Calculated bulk modulus, minimum optical phonon frequency and elastic constant C44 of crystals of space group I4/mmm

This table lists the bulk modulus, minimum optical phonon frequency and elastic constant C44 of 7 crystals of space group I4/mmm. All values were calculated with HSE06 in the unnamed code.

\begin{tabular}{lrrr}
\hline
crystal & bulk modulus (GPa) & min. optical phonon at Γ (cm⁻¹) & C44 (GPa) \\
\hline
NbAl5Ir2 & 169.4 & 117 & 106 \\
NbAl5Ni2 & 146.0 & 150 & 110 \\
Nb2Ru & 239.6 & 157 & 74 \\
V2In & 149.0 & 165 & 115 \\
V2Ga & 174.6 & 209 & 120 \\
Ti3C2N & 290.9 & 268 & 231 \\
V2Al & 166.2 & 284 & 123 \\
\hline
\end{tabular}

A rough rule holds in this set. A higher minimum optical phonon frequency tends to come with a higher elastic constant C44. Treat it as a tendency only. Not every pair follows the trend. For Nb2Ru the minimum optical phonon frequency is 157 cm⁻¹ and the elastic constant C44 is 74 GPa. For NbAl5Ir2 they are 117 cm⁻¹ and 106 GPa. So Nb2Ru has the higher minimum optical phonon frequency, but its elastic constant C44 is lower. Now group the crystals. Take the 3 that contain niobium. Their minimum optical phonon frequency averages 141 cm⁻¹. For the rest, the average is 232 cm⁻¹. Start with the extremes. V2Al has the highest minimum optical phonon frequency in the table, at 284 cm⁻¹. NbAl5Ir2 has the lowest, at 117 cm⁻¹. In the series V2Al 284 cm⁻¹, V2Ga 209 cm⁻¹, V2In 165 cm⁻¹, one element moves down its group. With each step the minimum optical phonon frequency gets smaller.